## Computed volume per atom, density, Drude plasma energy and product of resistivity and mean free path across crystals of two elements

Here we compare volume per atom, density, Drude plasma energy and product of resistivity and mean free path for 20 crystals of two elements. The values come from calculations with PW91, run in VASP.

| crystal | structure | volume per atom (Å³) | density (g/cm³) | Drude plasma energy (eV) | resistivity × mean free path (×10⁻¹⁶ Ω m²) |
|---|---|---|---|---|---|
| TaV | CsCl type | 15.945 | 12.075 | 8.076 | 3.901 |
| TaNb | CsCl type | 18.346 | 12.393 | 8.864 | 4.087 |
| AlRu | CsCl type | 13.587 | 7.825 | 7.676 | 5.636 |
| GaRu | CsCl type | 13.939 | 10.173 | 7.317 | 5.819 |
| TiN | rock salt | 9.594 | 5.355 | 7.620 | 6.060 |
| AlFe | CsCl type | 11.859 | 5.799 | 5.711 | 6.119 |
| TaMo | CsCl type | 16.909 | 13.597 | 7.898 | 6.894 |
| TaC | rock salt | 11.277 | 14.206 | 8.110 | 7.091 |
| GaNi | CsCl type | 12.444 | 8.568 | 7.094 | 7.203 |
| AlNi | CsCl type | 12.092 | 5.883 | 7.175 | 7.365 |
| MnAu | CsCl type | 16.579 | 12.615 | 6.912 | 8.216 |
| MgB2 | P6/mmm | 9.599 | 2.648 | 7.014 | 9.105 |
| AuPd | P4/mmm | 16.649 | 15.130 | 6.234 | 9.752 |
| LiMg | P4/mmm | 20.218 | 1.283 | 6.983 | 9.868 |
| ScB2 | P6/mmm | 10.068 | 3.660 | 5.497 | 10.097 |
| TiRu | CsCl type | 14.631 | 8.452 | 4.772 | 15.127 |
| RuSi | CsCl type | 12.762 | 8.402 | 5.753 | 16.372 |
| AlCo | CsCl type | 11.585 | 6.158 | 3.992 | 17.052 |
| HfC | rock salt | 12.578 | 12.575 | 3.513 | 27.641 |
| LiAl | Fd-3m | 16.130 | 1.746 | 2.923 | 33.165 |

As a rule, a higher Drude plasma energy goes with a smaller product of resistivity and mean free path. Some crystals may not follow it. One exception is MgB2 compared with AlFe. The Drude plasma energy of MgB2 is higher (7.014 eV against 5.711 eV). Its product of resistivity and mean free path, 9.105 ×10⁻¹⁶ Ω m², is still larger than the 6.119 ×10⁻¹⁶ Ω m² of AlFe.

Compare the two ends. TaNb shows the highest Drude plasma energy, 8.864 eV. LiAl shows the lowest Drude plasma energy, 2.923 eV. Group the crystals by whether they contain tantalum. There are 4 that do, with a mean Drude plasma energy of 8.237 eV. The others have a mean of 6.012 eV.

With PW91, volumes tend to be slightly too large. The densities are then slightly too low.